Films with (11-20) faces, maximum atomic spin moment and density of states near the Fermi level

For 19 films with (11-20) faces we now have maximum atomic spin moment and density of states near the Fermi level, calculated at the PBE level in GPAW 26.7.0. They are all in the table. Before these calculations, all structures had been relaxed with PBEsol.

| crystal | crystal structure | film | max. spin moment of an atom (μB) | DOS within 0.2 eV of the Fermi level (states/eV per atom) |
|---|---|---|---|---|
| VC(11-20) | WC type | 9.8 Å | 0.327 | 0.70 |
| Al2CoCu3(11-20) | R-3m | 5.8 Å | 1.244 | 0.67 |
| Fe2TeSe(11-20) | P-6m2 | 3.9 Å | 1.475 | 1.47 |
| Co2Cu3Ru(11-20) | – | 7 Å, Ru at the surface | 1.708 | 1.00 |
| CoAg(11-20) | – | 8 Å, Ag at the surface | 1.784 | 1.03 |
| CoCu2(11-20) | CdI2 type | 5.0 Å | 1.820 | 0.77 |
| CoCu(11-20) | WC type | 6.1 Å | 1.827 | 1.03 |
| Co3CuPd2(11-20) | – | 8 Å, Cu at the surface | 1.900 | 1.03 |
| CoCuPt(11-20) | P3m1 | 6.6 Å | 1.922 | 1.04 |
| Co3Ag2Pd(11-20) | – | 8 Å, Pd at the surface | 1.926 | 1.08 |
| Co3Pd2Pt(11-20) | – | 8 Å, Pt at the surface | 1.998 | 1.25 |
| CoRh(11-20) | R-3m | 3.9 Å | 2.003 | 1.70 |
| CoPd(11-20) | – | 8 Å, Pd at the surface | 2.005 | 1.14 |
| Fe2AsI(11-20) | P-6m2 | 7.5 Å | 2.440 | 0.97 |
| FeCo(11-20) | R-3m | 8.7 Å | 2.824 | 1.21 |
| FeNi(11-20) | WC type | 7.4 Å | 2.893 | 1.04 |
| CrPtTe2(11-20) | P-3m1 | 8.4 Å | 2.909 | 0.70 |
| FePd(11-20) | R-3m | 4.0 Å | 2.956 | 0.93 |
| FeCo3Pd2(11-20) | – | 8 Å, Fe at the surface | 2.963 | 1.06 |

The maximum atomic spin moment runs from 0.327 μB for VC(11-20) up to 2.963 μB for FeCo3Pd2(11-20). In this table, maximum atomic spin moment and density of states near the Fermi level don't show any clear relation. The 6 crystals that contain iron have a mean maximum atomic spin moment of 2.592 μB. For the others the mean is 1.798 μB. Co3Pd2Pt(11-20) and CoRh(11-20) sit side by side in maximum atomic spin moment, at 1.998 μB and 2.003 μB, but come apart in density of states near the Fermi level, at 1.25 states/eV per atom and 1.70 states/eV per atom.